Listed below are 11 crystals of four elements together with their band gap and effective electron mass. These values were obtained from PBE calculations in GPAW with local orbitals. All crystal structures had been relaxed with r2SCAN before the present calculations were made. The band gaps here are from PBE, which usually gives smaller values than measurement.

| crystal | band gap (eV) | electron mass (mₑ) |
|---|---|---|
| Zn3Cd3SeS5 (P3m1) | 1.22 | 0.13 |
| Mg3Cd3SeS5 (P3m1) | 1.61 | 0.20 |
| Mg4ZnSe2S3 (Imm2) | 2.45 | 0.21 |
| Si2Sn2SO7 (Cm) | 0.85 | 0.31 |
| Y2SiGeO7 (Cm) | 4.54 | 0.48 |
| SiGeSn2O8 (C2) | 2.72 | 0.49 |
| Sc2GeTe2Se2 (I-4m2) | 0.49 | 0.52 |
| SiGe2SnO8 (C2) | 2.98 | 0.55 |
| HfTiPb2O6 (Fm-3m) | 2.31 | 0.76 |
| Hf2Si2SO7 (Cm) | 3.27 | 1.56 |
| Rb2LiVS4 (Fddd) | 1.59 | 1.73 |

Of the crystals in the table, Rb2LiVS4 has the largest effective electron mass, at 1.73 mₑ, and Zn3Cd3SeS5 has the smallest, at 0.13 mₑ. Within this set of crystals, the effective electron mass shows no evident dependence on the band gap. The band gap is nearly the same for Mg3Cd3SeS5 and Rb2LiVS4 (1.61 eV and 1.59 eV), but their effective electron masses differ clearly, at 0.20 mₑ and 1.73 mₑ.